# Crystals of space group Cm and their density and mean nearest-neighbour distance

Below you'll find 14 crystals of space group Cm with their density and mean nearest-neighbour distance. These are calculated values. The method was r2SCAN, run in VASP. The mean atomic mass is simply taken from the composition.

```
crystal	density (g/cm³)	mean atomic mass (u)	mean nearest-neighbour distance (Å)
MnCdTe2	5.25	105.6	2.76
Hg7Te5S2	7.66	150.4	2.70
Li2SnTe3	4.42	85.9	2.70
Si3Ge4Pb	5.14	72.7	2.44
GaIn4BP6	4.54	60.5	2.34
Y3Sc2InN6	5.78	46.3	2.31
Hf2TaN3	13.96	96.7	2.24
Ag2HgSiTeSe2O	6.37	93.2	2.21
NbW4MoC6	12.98	83.0	2.19
Ta3VN5	11.32	73.8	2.06
Cd2CuGeO4	6.30	53.1	1.98
Ga4B2As3N3	5.28	47.3	1.93
CrFeCo2N4	6.12	35.2	1.80
YAl3B2N6	3.58	23.0	1.69
```

Crystals with a higher mean atomic mass mostly have a larger mean nearest-neighbour distance as well. It is a tendency, not a strict rule. Ag2HgSiTeSe2O and Si3Ge4Pb go against this. Ag2HgSiTeSe2O has the higher mean atomic mass, 93.2 u against 72.7 u. Yet its mean nearest-neighbour distance is smaller, 2.21 Å against 2.44 Å.

Another exception is Ta3VN5 compared with Y3Sc2InN6. Ta3VN5 has the higher mean atomic mass, at 73.8 u against 46.3 u. Its mean nearest-neighbour distance is nonetheless smaller, at 2.06 Å against 2.31 Å for Y3Sc2InN6. The mean nearest-neighbour distance of MnCdTe2 is the largest here, 2.76 Å. The mean nearest-neighbour distance of YAl3B2N6 is the smallest, 1.69 Å.

Whether every crystal here can be made is a separate question. These calculations do not answer it, and some of the crystals exist only on paper.